This brief covers 6 crystals of space group P-62m. For each, it gives formation energy, minimum direct gap and effective electron mass. The values come from PBE calculations run in VASP.

| crystal | formation energy (eV/atom) | minimum direct gap (eV) | electron mass (mₑ) |
|---|---|---|---|
| Rb5AgSe3 | −0.84 | 0.95 | 0.3 |
| Ba2H3S6N | −0.63 | 0.81 | 0.8 |
| Cs5NaSe3 | −0.96 | 1.17 | 0.3 |
| Cs5AgSe3 | −0.87 | 1.07 | 0.3 |
| K5LiS3 | −0.98 | 1.66 | 0.4 |
| K5AgSe3 | −0.86 | 1.08 | 0.3 |

Sorting by minimum direct gap roughly reverses the order by formation energy. The crystals with a larger minimum direct gap mostly show a lower formation energy. Not every pair fits. For K5AgSe3, the minimum direct gap is 1.08 eV, larger than the 1.07 eV of Cs5AgSe3. Its formation energy of −0.86 eV/atom is higher than the −0.87 eV/atom of Cs5AgSe3.